# Table of work function and mean nearest-neighbour distance: films that contain rhodium

For each of 17 films that contain rhodium, the table lists the work function and mean nearest-neighbour distance. These are computed values, obtained with PBE as implemented in GPAW.

| crystal | crystal structure | film | work function (eV) | mean nearest-neighbour distance (Å) |
|---|---|---|---|---|
| Rh2O3(0001) | R-3c | 4.7 Å | 5.1 | 1.9618 |
| RhSi(001) | P2_1/c | 5.1 Å | 4.6 | 2.4136 |
| Rh3SiGe2(100) | – | 9 Å, Si at the surface | 4.9 | 2.4180 |
| RhGe(100) | – | 9 Å, Ge at the surface | 4.6 | 2.4688 |
| CoRh(10-10) | R-3m | 3.8 Å | 4.7 | 2.4736 |
| Al4CuRh(100) | I422 | 6.0 Å | 4.3 | 2.4827 |
| Rh3Ge2Sb(100) | – | 9 Å, Sb at the surface | 4.4 | 2.5202 |
| SrRh2Ge2(101) | I4/mmm | 7.9 Å | 4.2 | 2.5697 |
| AlRh(110) | CsCl type | 6.4 Å | 4.8 | 2.5731 |
| NiRh2(001) | – | 12 Å, Ni at the surface | 4.7 | 2.5902 |
| ZnRh2Bi(10-10) | – | 7 Å, Zn at the surface | 4.6 | 2.6102 |
| RhRu(001) | C2/m | 13.8 Å | 4.6 | 2.6370 |
| MgRh2Bi(10-10) | – | 7 Å, Mg at the surface | 3.8 | 2.6758 |
| Rh2SnBi(10-10) | – | 7 Å, Sn at the surface | 4.2 | 2.6873 |
| RhBi(10-10) | – | 7 Å, Bi at the surface | 4.3 | 2.7244 |
| RhPb2(101) | I4/mcm | 8.9 Å | 4.0 | 2.8080 |
| AuRhPb4(100) | I422 | 10.7 Å | 3.8 | 2.8643 |

If one sorts the crystals by mean nearest-neighbour distance, the work function mostly moves the other way: a larger mean nearest-neighbour distance tends to come with a smaller work function. The tendency does not hold for AlRh(110) and RhSi(001). With 2.5731 Å against 2.4136 Å, AlRh(110) has the larger mean nearest-neighbour distance, but with 4.8 eV against 4.6 eV, its work function is larger. The mean nearest-neighbour distance ranges from 1.9618 Å for Rh2O3(0001) to 2.8643 Å for AuRhPb4(100).